**Table: electron affinity and band gap of films that contain hafnium**

Calculations with LDA in Quantum ESPRESSO 7.5 gave the electron affinity and band gap listed here. The table holds 9 films that contain hafnium. These calculations start from structures relaxed with PBEsol.

| crystal | crystal structure | film | electron affinity (eV) | band gap (eV) |
|---|---|---|---|---|
| Hf5S2O8(100) | – | 12 Å, S at the surface | 5.3 | 1.38 |
| Hf5Se2O8(100) | – | 12 Å, Se at the surface | 5.2 | 0.24 |
| Zr3Hf3Se4O8(001) | – | 8 Å, Se at the surface | 5.2 | 1.45 |
| Zr3Hf3S4O8(001) | – | 8 Å, S at the surface | 5.1 | 1.96 |
| HfTeO(11-20) | P3m1 | 8.8 Å | 4.7 | 1.03 |
| HfTiO4(010) | P2_12_12 | 10.1 Å | 4.2 | 2.84 |
| HfO2(100) | rutile | 7.2 Å | 4.1 | 3.79 |
| Hf2Sn3O10(001) | – | 8 Å, Hf at the surface | 3.8 | 1.62 |
| ZrHfO4(001) | – | 8 Å, O at the surface | 3.4 | 3.30 |

Hf5S2O8(100) has the largest electron affinity, at 5.3 eV. ZrHfO4(001) has the smallest, at 3.4 eV. Crystals with a larger band gap mostly have a smaller electron affinity. Zr3Hf3Se4O8(001) and HfTeO(11-20) are one exception. The band gap of Zr3Hf3Se4O8(001) is larger (1.45 eV against 1.03 eV). But its electron affinity is larger (5.2 eV against 4.7 eV).